Below are the net spin moment per atom and volume per atom of 7 crystals that contain vanadium. None of these numbers comes from experiment. They were all calculated in GPAW at the PBEsol level.

\begin{tabular}{lrrr}
\hline
crystal & structure & net moment per atom (μB) & volume per atom (Å³) \\
\hline
LiLaVAs2 & Pmmm & 0.4 & 19.142 \\
VSnPbC & P3m1 & 0.4 & 20.116 \\
VCdO3 & Cmcm & 0.2 & 16.041 \\
HfVSe4 & Pc & 0.2 & 21.090 \\
Rb2VF6 & Fm-3m & 0.1 & 17.114 \\
La2VCuO6 & P4/mmm & 0.1 & 11.608 \\
Ba2TiVS6 & P-3m1 & 0.0 & 21.421 \\
\hline
\end{tabular}

Now compare net spin moment per atom and volume per atom. In this table there is no clear relation between them. In this set, Ba2TiVS6 has the largest volume per atom: 21.421 Å³. La2VCuO6 lies at the other end, with 11.608 Å³. A word of caution. These calculations do not show whether a crystal can be made. Some of the crystals here exist only on paper.